Calculated maximum shift of a host atom and outward shift of the neighbours for molybdenum vacancies

Below are maximum shift of a host atom and outward shift of the neighbours of 7 molybdenum vacancies. All values come from PET-MAD-S 1.6+D3(BJ) calculations run in UPET.

\begin{tabular}{lrrrr}
\hline
crystal & crystal structure & defect & max. shift of a host atom (Å) & mean outward shift of neighbours (Å) \\
\hline
MoSeS & P-6m2 & Mo vacancy (next to 6 Se), cell of 23 atoms & 0.05 & -0.04 \\
WMoSe4 & P-6m2 & Mo vacancy, +0.75\% biaxial strain in the (0001) plane, cell of 23 atoms & 0.04 & -0.04 \\
KMo3Se3 & P6\_3/m & Mo vacancy, cell of 27 atoms & 0.18 & -0.04 \\
Mo4Te2Se3S3 & Pm & Mo vacancy (site 1 of 4), cell of 23 atoms & 0.51 & 0.05 \\
WMo3Se4S4 & P3m1 & Mo vacancy (next to 3 S and 3 Se), cell of 35 atoms & 0.14 & -0.02 \\
MgMoH2O5 & P-1 & Mo vacancy, cell of 35 atoms & 1.66 & -0.71 \\
Mo2Se3S & P3m1 & Mo vacancy (next to 6 Se), cell of 23 atoms & 0.06 & -0.05 \\
\hline
\end{tabular}

In this set, the outward shift of the neighbours does not follow the maximum shift of a host atom in any clear way. The maximum shift of a host atom spans 0.04 Å (the Mo vacancy in WMoSe4) to 1.66 Å (the Mo vacancy in MgMoH2O5).